Below are the Young's modulus, transverse speed of sound and mean nearest-neighbour distance of 8 crystals of space group P3m1, obtained from PBE calculations in GPAW 26.7.0.

| crystal | Young's modulus (GPa) | transverse speed of sound (km/s) | mean nearest-neighbour distance (Å) |
|---|---|---|---|
| Zn3TeSeS | 68.84 | 2.32 | 2.47 |
| Zn2HgTeSe2 | 52.04 | 1.79 | 2.54 |
| Cd3TeSeS | 39.21 | 1.66 | 2.67 |
| Hg3TeSeS | 35.70 | 1.34 | 2.70 |
| Cd2HgTe3 | 31.75 | 1.38 | 2.86 |
| MgZn2CdO4 | 98.05 | 2.66 | 2.01 |
| Al2CS | 142.16 | 4.74 | 2.05 |
| GeSn | 62.87 | 2.17 | 2.64 |

- The transverse speed of sound ranges from 1.34 km/s for Hg3TeSeS to 4.74 km/s for Al2CS.
- Crystals with a higher Young's modulus tend to have a higher transverse speed of sound as well.
- The trend does not hold for Hg3TeSeS relative to Cd2HgTe3. The Young's modulus is higher for Hg3TeSeS (35.70 GPa) than for Cd2HgTe3 (31.75 GPa), while the transverse speed of sound is lower for Hg3TeSeS (1.34 km/s) than for Cd2HgTe3 (1.38 km/s).